**Listing of change in volume per atom and distance to the site's neighbours for point defects in crystals that contain phosphorus**

Runs with LDA in SIESTA give the change in volume per atom and distance to the site's neighbours of 17 point defects in crystals that contain phosphorus shown below.

| crystal | crystal structure | defect | change in volume (%) | mean distance to neighbours (Å) |
|---|---|---|---|---|
| GaTlAsP | Pmm2 | 25% C, −0.75% biaxial strain in the (001) plane | -3.6 | 2.169 |
| SiP2 | Pa-3 | C-doped, cell of 24 atoms | -3.2 | 2.000 |
| InP | zinc blende | Re-doped, cell of 32 atoms | -1.8 | 2.275 |
| Ga2In4Sb3P3 | Pmm2 | 25% Cd | -1.7 | 2.755 |
| Al2PN | R3m | 25% S | -1.3 | 2.306 |
| TaNbP2 | Cm | 16.7% Mo | -0.9 | 2.479 |
| AlIn5P6 | Pm | Hg-doped, cell of 24 atoms | -0.5 | 2.502 |
| CdP2 | Pna2_1 | Hg-doped, cell of 24 atoms | -0.1 | 2.528 |
| In4PN3 | Pmm2 | 6.25% Hg | 0.4 | 2.307 |
| Al2In2Sb3P | P3m1 | 12.5% Cd | 0.5 | 2.713 |
| GaIn3SbP3 | Pmm2 | 16.7% Sn | 0.8 | 2.716 |
| GaInSbP | Pmm2 | 12.5% Te | 0.9 | 2.779 |
| GaIn2BiP2 | P3m1 | 12.5% Se, −1% biaxial strain in the (0001) plane | 1.3 | 2.672 |
| Ca2Sc2P2C | P-6m2 | 25% Ge | 1.5 | 2.967 |
| In5SbP4 | I-4m2 | 25% S | 2.7 | 2.609 |
| GaIn3P4 | P-43m | 6.25% Te | 3.0 | 2.797 |
| Ga5As4P | R3m | 25% Bi | 7.5 | 2.634 |

Across the table, distances to the site's neighbours and changes in volume per atom mostly rise together. Not every pair follows the rule. The distance to the site's neighbours of Ga2In4Sb3P3 with 25% Cd is larger than that of In4PN3 with 6.25% Hg, 2.755 Å against 2.307 Å, yet its change in volume per atom, -1.7 %, is smaller than that of In4PN3 with 6.25% Hg, 0.4 %. GaInSbP with 12.5% Te and Ga5As4P with 25% Bi likewise go against the tendency. The distance to the site's neighbours of GaInSbP with 12.5% Te is larger (2.779 Å against 2.634 Å), while its change in volume per atom is smaller (0.9 % against 7.5 % for Ga5As4P with 25% Bi). The mean distance to the site's neighbours is 2.714 Å for the 5 crystals that contain antimony and 2.470 Å for all others. The distance to the site's neighbours is largest for Ca2Sc2P2C with 25% Ge, at 2.967 Å, and smallest for C-doped SiP2, at 2.000 Å. The distance to the site's neighbours hardly separates In5SbP4 with 25% S (2.609 Å) from Ga5As4P with 25% Bi (2.634 Å), yet the change in volume per atom does: 2.7 % for the first, 7.5 % for the second.